This table covers 13 crystals of space group P2_1/c that contain selenium. For each, it gives the lattice parameter b and density. We calculated them with MACE-MPA-0 in MACE.

| crystal | b (Å) | density (g/cm³) |
|---|---|---|
| TaSeN | 5.859 | 10.2 |
| PdPtSe4 | 6.233 | 8.5 |
| HfSe2 | 6.779 | 8.1 |
| FeAsSe | 5.822 | 7.4 |
| HfVSe4 | 6.445 | 6.7 |
| VInSe4 | 6.476 | 6.0 |
| ZrSe2 | 6.791 | 5.9 |
| SiPb2Se4 | 7.399 | 5.8 |
| SiSnSe4 | 6.909 | 5.2 |
| GeSnSe4 | 6.908 | 5.1 |
| SnPSe3 | 7.920 | 4.6 |
| BaPSe3 | 8.214 | 4.4 |
| GeSe2O6 | 6.826 | 4.1 |

In this table, the lattice parameter b of BaPSe3 is the largest, at 8.214 Å. That of FeAsSe is the smallest, at 5.822 Å. The lattice parameter b and the density tend to move in opposite directions. A larger lattice parameter b usually goes with a lower density. An exception is SiPb2Se4. Its lattice parameter b of 7.399 Å is larger than the 6.826 Å of GeSe2O6. Its density of 5.8 g/cm³ is higher than the 4.1 g/cm³ of GeSe2O6.